# Computed volume per atom, elastic constant C12 and elastic constant C33 for crystals of space group P-6m2

Listed here are volume per atom, elastic constant C12 and elastic constant C33 for 13 crystals of space group P-6m2. The values were obtained from calculations with PET-OMAD-S in UPET.

```
crystal     volume per atom (Å³)  C12 (GPa)  C33 (GPa)
W3Mo5N8                    9.899     236.51        664
HfTiN2                    10.342     153.76        520
HfRuWC                    13.563     144.67        467
HfTaC2                    11.499     139.20        412
Al3Cu3Ir2                 14.302     174.24        289
Sc2Zn2P2C                 16.546      82.86        264
TiTaCu2                   14.470     175.50        237
InCuAu2                   17.032     110.24        159
Al4P2S3                   18.552      84.90        149
Pd2SnBi                   20.867      95.58        148
Hf2Be2AlSb                16.122      72.72        129
NaCa6LiN2                 28.139      14.32        100
Lu2Sc2Si3                 24.670      67.15         85
```

In general, the elastic constant C33 is lower where the volume per atom is larger. One exception is given by InCuAu2 and Hf2Be2AlSb, with values of volume per atom of 17.032 Å³ and 16.122 Å³ and values of elastic constant C33 of 159 GPa and 129 GPa. Here the crystal with the larger volume per atom, InCuAu2, has the higher elastic constant C33. Averaged over the 4 crystals that contain hafnium, the volume per atom is 12.882 Å³. The remaining crystals average 18.275 Å³.